The elastic constant C11, volume per atom and formation energy in the following table are calculated values. They were obtained with PET-OMAD-S+D3(BJ) in UPET 0.3.1 for 10 crystals that contain germanium.

```
crystal,structure,C11 (GPa),volume per atom (Å³),formation energy (eV/atom)
Zr3Ge3N8,P-6,53.6,14.262,-0.79
ZnGeN2,R-3m,477.8,9.256,-0.06
Hf3Ge3N8,R-3m,406.2,11.405,-0.93
In4GeP2Te,I-42m,72.7,27.661,-0.07
Si4GeC5,R3m,461.6,10.465,-0.17
Hf3Ge3N8,P-6,162.1,14.279,-0.84
Zn2SiGeAs4,I-4,110.0,21.213,-0.10
SiGe5N8,R-3m,554.8,9.481,-0.44
Zn2SiGeP4,I-4,137.0,18.668,-0.23
ZnGeSb2,I-42d,75.8,27.063,0.09
```

If you compare the elastic constant C11 and the volume per atom column, you will see that a higher elastic constant C11 mostly goes with a smaller volume per atom. One exception is Zn2SiGeAs4, whose elastic constant C11 of 110.0 GPa is higher than the 53.6 GPa of Zr3Ge3N8, whilst its volume per atom, 21.213 Å³, is larger than 14.262 Å³. The elastic constant C11 ranges from 53.6 GPa for Zr3Ge3N8 to 554.8 GPa for SiGe5N8.